This table gives the density of states near the Fermi level and work function of 9 films with (010) faces. The figures were calculated, using r2SCAN+SOC within the unnamed code. The geometries used here come from an earlier relaxation with PBE.

| crystal | crystal structure | film | DOS within 0.2 eV of the Fermi level (states/eV per atom) | work function (eV) |
|---|---|---|---|---|
| NiPtGe2(010) | – | 11 Å, Ge at the surface | 0.356 | 4.793 |
| Ni2Pt2SiGe3(010) | – | 11 Å, Si at the surface | 0.356 | 4.952 |
| Pt2SiGe(010) | Pmc2_1 | 18.3 Å | 0.364 | 4.708 |
| Nb3WSi8(010) | Immm | 12.2 Å | 0.375 | 4.325 |
| WMoSi2Ge2(010) | Amm2 | 9.3 Å | 0.451 | 4.330 |
| TiTaAl4(010) | Amm2 | 5.9 Å | 0.560 | 4.324 |
| VW2N3(010) | Amm2 | 4.3 Å | 0.642 | 4.278 |
| HfTiSi2(010) | Pmc2_1 | 10.3 Å | 0.643 | 3.977 |
| TiAl4W(010) | Amm2 | 7.7 Å | 0.658 | 4.376 |

The density of states near the Fermi level and the work function tend to move in opposite directions: a higher density of states near the Fermi level mostly goes with a smaller work function. Compare TiAl4W(010) with TiTaAl4(010). The density of states near the Fermi level is 0.658 states/eV per atom for TiAl4W(010) and 0.560 states/eV per atom for TiTaAl4(010), so TiAl4W(010) has the higher density of states near the Fermi level, but its work function is larger: 4.376 eV against 4.324 eV.